For 9 crystals that contain tantalum, the mean nearest-neighbour distance and maximum zone-centre phonon frequency without LO shift given here were computed with PET-MAD-S 1.6, using UPET.

```
crystal   structure  mean nearest-neighbour distance (Å)  max. phonon at Γ, no LO shift (cm⁻¹)
HfTaC2        P-6m2                               2.2369                                903.43
Mg2TaN3        C2/m                               2.1314                                753.14
TaNb2C3      I4/mmm                               2.2230                                559.01
TaNbP2         P3m1                               2.4270                                444.14
TaNbGe2       P-6m2                               2.5483                                320.66
TiTaRe2        P2/m                               2.6901                                285.32
Ta3VSe10         Pm                               2.4469                                279.80
TaV6         I4/mmm                               2.6205                                243.13
BaLu2Ta       P-6m2                               3.1451                                143.80
```

There is a broad tendency for the maximum zone-centre phonon frequency without LO shift to move opposite to the mean nearest-neighbour distance, so that a larger mean nearest-neighbour distance mostly comes with a lower maximum zone-centre phonon frequency without LO shift. Not every pair follows it, however. For HfTaC2 the mean nearest-neighbour distance is 2.2369 Å and for Mg2TaN3 it is 2.1314 Å, so HfTaC2 has the larger mean nearest-neighbour distance, but its maximum zone-centre phonon frequency without LO shift of 903.43 cm⁻¹ is higher than the 753.14 cm⁻¹ found for Mg2TaN3.